## Calculated volume per atom and minimum direct gap for crystals of three elements

For 9 crystals of three elements, the volume per atom and minimum direct gap were calculated with PBEsol, using VASP 6.6.1. The results are collected in the table that follows. Unlike the other columns, the mean atomic mass was not calculated but derived from each formula.

| crystal | volume per atom (Å³) | mean atomic mass (u) | minimum direct gap (eV) |
|---|---|---|---|
| LaSO (Cmce) | 18.846 | 62.3 | 1.9 |
| SiPbO3 (cubic perovskite) | 10.184 | 56.7 | 3.1 |
| LaGaO3 (Imma) | 11.709 | 51.3 | 3.6 |
| InAu7O4 (C2/m) | 18.009 | 129.8 | 0.6 |
| K2IBr (P4/mmm) | 39.514 | 71.2 | 4.0 |
| Li2CO3 (P6_3/mcm) | 8.034 | 12.3 | 4.1 |
| CsPbCl3 (Pnma) | 32.458 | 89.3 | 3.4 |
| Ga3AsN2 (Cmc2_1) | 14.323 | 52.0 | 1.3 |
| Pb4Se3S (R-3m) | 27.705 | 137.2 | 0.2 |

Among these crystals, K2IBr has the largest volume per atom, at 39.514 Å³, and Li2CO3 the smallest, at 8.034 Å³. Read row by row, the table suggests that the volume per atom mostly follows the mean atomic mass upward. One departure from the rule concerns InAu7O4 and K2IBr. Although InAu7O4 has the higher mean atomic mass (129.8 u, compared with 71.2 u), its volume per atom of 18.009 Å³ is smaller than the 39.514 Å³ of K2IBr. Those 5 crystals that contain oxygen average 13.356 Å³ in volume per atom, while the remaining ones average 28.500 Å³.